**Outward shift of the neighbours, defect formation energy and density of states near the Fermi level of point defects in crystals that contain oxygen**

For 6 point defects in crystals that contain oxygen, the outward shift of the neighbours, defect formation energy and density of states near the Fermi level given here were calculated with r2SCAN, using VASP.

| crystal | crystal structure | defect | mean outward shift of neighbours (Å) | defect formation energy (eV) | DOS within 0.4 eV of the Fermi level (states/eV per atom) |
|---|---|---|---|---|---|
| NbPbO3 | cubic perovskite | Nb vacancy, cell of 39 atoms | 0.1 | 1.52 | 0.251 |
| InAuO2 | R-3m | In-on-Au antisite, cell of 28 atoms | 0.1 | -1.02 | 0.055 |
| Na3InO2 | Pmmm | Na vacancy (12-fold site), cell of 23 atoms | 0.1 | 1.74 | 0.269 |
| Ba3ZnRu2O9 | P-3m1 | Ru vacancy, cell of 29 atoms | 0.2 | 6.74 | 0.643 |
| TiIrO4 | P-42_1m | O vacancy (next to 1 Ir and 2 Ti), cell of 23 atoms | 0.2 | 3.53 | 0.310 |
| Ba2IrO4 | I4/mmm | Ir vacancy, cell of 34 atoms | 0.2 | 1.37 | 0.571 |

Crystals with a larger outward shift of the neighbours tend, on the whole, to have a higher density of states near the Fermi level as well. Among the crystals listed, the Ru vacancy in Ba3ZnRu2O9 has the highest density of states near the Fermi level, at 0.643 states/eV per atom, and the In-on-Au antisite in InAuO2 the lowest, at 0.055 states/eV per atom.